**Effective hole mass and minimum direct gap computed for crystals of space group P3m1**

Listed below are 6 crystals of space group P3m1 with their effective hole mass and minimum direct gap, as calculated with vdW-DF2 in SIESTA. Before these calculations, all structures had been relaxed using PBEsol. Mean atomic masses were taken from the composition given by each formula and were not part of the calculated results.

| crystal | hole mass (mₑ) | minimum direct gap (eV) | mean atomic mass (u) |
|---|---|---|---|
| ScAl2N3 | 2.00 | 3.02 | 23.49 |
| GaAlN2 | 0.67 | 2.96 | 31.18 |
| ScAlN2 | 0.48 | 1.82 | 24.99 |
| ScInN2 | 0.44 | 1.78 | 46.95 |
| ScGaN2 | 0.67 | 1.59 | 35.67 |
| TiSi3C4 | 0.76 | 1.38 | 22.52 |

The crystals with the larger effective hole mass generally had the lower mean atomic mass. Not every crystal followed this tendency. ScGaN2, with an effective hole mass of 0.67 mₑ, had a larger effective hole mass than ScAlN2 (0.48 mₑ), yet its mean atomic mass of 35.67 u was higher than the 24.99 u of ScAlN2.